## Crystals of space group F-43m: lattice parameter a, band gap and effective electron mass

I ran vdW-DF-cx calculations in SIESTA for 11 crystals of space group F-43m. The table gives their lattice parameter a, band gap and effective electron mass. The mean atomic mass column comes straight from the formula, not from any calculation.

| crystal | mean atomic mass (u) | a (Å) | band gap (eV) | electron mass (mₑ) |
|---|---|---|---|---|
| Mg4SiSnO8 | 26.57 | 8.4390 | 2.880 | 0.3 |
| ZnGa4CdO8 | 41.76 | 8.5654 | 1.915 | 0.2 |
| ZnAl4CdO8 | 29.55 | 8.3022 | 3.211 | 0.3 |
| BaSrHfTiO6 | 54.73 | 8.0793 | 2.474 | 0.6 |
| LiHfAlPd | 79.71 | 6.2992 | 0.743 | 0.9 |
| LiTiAlPd | 47.05 | 6.1280 | 0.782 | 1.9 |
| NaLaMgMoO6 | 37.81 | 7.8353 | 1.840 | 1.0 |
| Sc4ZnCdO8 | 34.69 | 8.8728 | 3.078 | 0.4 |
| RbLaMgMoO6 | 44.06 | 7.9458 | 1.921 | 1.0 |
| Zn4SiSnO8 | 38.31 | 8.4672 | 1.317 | 0.2 |
| LiZrAlPd | 57.89 | 6.3371 | 0.792 | 0.9 |

Crystals with a larger effective electron mass mostly have a smaller lattice parameter a. It is a tendency, not a strict rule. NaLaMgMoO6 is one case that doesn't fit. Its effective electron mass of 1.0 mₑ is larger than the 0.9 mₑ of LiHfAlPd. Its lattice parameter a of 7.8353 Å is larger than the 6.2992 Å of LiHfAlPd. The 3 crystals that contain palladium have a mean effective electron mass of 1.2 mₑ. The others average 0.5 mₑ.